Listed below are 11 films with (11-20) faces with their electron affinity, ionisation energy and band gap, calculated in SIESTA at the PBEsol level. The geometries had been relaxed with PBE before the present calculations.

```
crystal,crystal structure,film,electron affinity (eV),ionisation energy (eV),band gap (eV)
Al3Ga2As5(11-20),R3m,6.1 Å,4.87,5.17,0.3
ZrSiC2(11-20),R3m,6.6 Å,2.64,3.32,0.7
Si6GeC(11-20),P3m1,3.7 Å,4.31,5.05,0.7
ZnAlInO4(11-20),R3m,4.9 Å,4.42,5.66,1.2
Cs2PtI3Cl3(11-20),R3m,8.0 Å,4.45,5.75,1.3
Ga3AlAs4(11-20),P3m1,10.1 Å,3.81,5.13,1.3
CsKPtBr3Cl3(11-20),R3m,3.7 Å,4.47,6.31,1.8
KSbO3(11-20),R-3,8.2 Å,3.88,5.97,2.1
CdS(11-20),wurtzite,6.3 Å,3.97,6.13,2.2
MgZnO2(11-20),P3m1,6.6 Å,3.35,5.53,2.2
MgSiO3(11-20),R3c,9.8 Å,3.14,6.44,3.3
```

As a tendency, the crystals with the larger band gaps also have the higher ionisation energies. Compared with CsKPtBr3Cl3(11-20), MgZnO2(11-20) has a larger band gap (2.2 eV against 1.8 eV) but an ionisation energy that is lower (5.53 eV against 6.31 eV). This pair runs against the tendency. The band gap is largest for MgSiO3(11-20), at 3.3 eV, and smallest for Al3Ga2As5(11-20), at 0.3 eV. The mean band gap is 2.2 eV among the 4 crystals that contain oxygen and 1.2 eV among the others.